**Mean nearest-neighbour distance, maximum zone-centre phonon frequency without LO shift and minimum optical phonon frequency calculated for crystals of space group Cm that contain phosphorus**

Calculations with SevenNet-l3i5 in SevenNet give the mean nearest-neighbour distance, maximum zone-centre phonon frequency without LO shift and minimum optical phonon frequency of the 11 crystals of space group Cm that contain phosphorus listed in the table below.

| crystal | mean nearest-neighbour distance (Å) | max. phonon at Γ, no LO shift (cm⁻¹) | min. optical phonon at Γ (cm⁻¹) |
|---|---|---|---|
| In4As3P | 2.63 | 296.5 | 51 |
| TaNbP2 | 2.53 | 353.4 | 111 |
| Ga2In2SbP3 | 2.49 | 322.9 | 52 |
| Ga4In4As3P5 | 2.47 | 328.7 | 66 |
| Al3SbAsP | 2.47 | 376.7 | 85 |
| Al7SbAs2P4 | 2.42 | 407.6 | 64 |
| Ga7SbAs2P4 | 2.41 | 337.3 | 57 |
| Ga5AsP4 | 2.39 | 329.6 | 76 |
| AlB5P6 | 1.99 | 748.1 | 177 |
| AlGa5PN5 | 1.98 | 603.7 | 89 |
| Lu2TaPO8 | 1.87 | 931.3 | -414 |

The mean nearest-neighbour distance spans a range from 1.87 Å for Lu2TaPO8 up to 2.63 Å for In4As3P. A larger mean nearest-neighbour distance mostly goes together with a lower maximum zone-centre phonon frequency without LO shift in this table, although some crystals depart from this. The tendency does not hold for Al3SbAsP and Ga5AsP4. Here the crystal with the larger mean nearest-neighbour distance, Al3SbAsP (2.47 Å against 2.39 Å), has the higher maximum zone-centre phonon frequency without LO shift: 376.7 cm⁻¹ against 329.6 cm⁻¹. Negative values among the phonon frequencies above are the customary way of writing imaginary frequencies. When one appears, we conclude that the structure is not stable in this form.